### Crystals of space group P-42_1m: density and effective hole mass

This table summarizes density and effective hole mass of 6 crystals of space group P-42_1m, as computed at the PBE level with CP2K 2026.2.

| crystal | density (g/cm³) | hole mass (mₑ) |
|---|---|---|
| VAlO4 | 3.96 | 2.544 |
| SiGeO4 | 5.10 | 1.382 |
| ZrGeO4 | 5.50 | 2.021 |
| SnSiO4 | 5.66 | 1.692 |
| HfTiO4 | 6.92 | 2.363 |
| HfSnO4 | 7.85 | 1.784 |

Across these crystals, effective hole mass does not follow density in any evident way. Densities range from 3.96 g/cm³ for VAlO4 to 7.85 g/cm³ for HfSnO4. With PBE, calculated volumes tend to be slightly too large, which makes densities slightly too low.